Computed shear modulus, lattice parameter a and longitudinal speed of sound of selected crystals of the Cu3Au type

For 12 crystals of the Cu3Au type, the shear modulus, lattice parameter a and longitudinal speed of sound given here were calculated with SevenNet-0, using SevenNet 0.13.0.

```
crystal  shear modulus (GPa)  a (Å)  longitudinal speed of sound (km/s)
FeCo3                  47.16   3.55                                 5.5
FeNi3                  54.55   3.53                                 5.3
Co3Au                  60.79   3.71                                 4.9
NiCu3                  41.70   3.59                                 4.8
FePd3                  47.70   3.90                                 4.6
MnCo3                  60.40   3.48                                 4.6
FePt3                  56.22   3.88                                 4.3
NiPt3                  65.68   3.88                                 4.2
Fe3Pt                  29.44   3.74                                 4.1
YPt3                   44.67   4.13                                 3.8
ScPt3                  42.00   4.01                                 3.8
MnZn3                  18.82   3.81                                 3.6
```

Among the crystals listed, FeCo3 has the highest longitudinal speed of sound, at 5.5 km/s, and MnZn3 the lowest, at 3.6 km/s. A tendency can be seen for the longitudinal speed of sound to be lower in those crystals whose lattice parameter a is larger. One departure from this pattern concerns FePd3 and Fe3Pt. The lattice parameter a of FePd3 is larger (3.90 Å against 3.74 Å), while its longitudinal speed of sound is higher (4.6 km/s against 4.1 km/s). Going down the group in the series FeNi3 5.3 km/s, FePd3 4.6 km/s, FePt3 4.3 km/s, the longitudinal speed of sound falls at each step. Of the crystals listed, 3 contain cobalt. Their longitudinal speed of sound averages 5.0 km/s, while the remaining crystals average 4.3 km/s.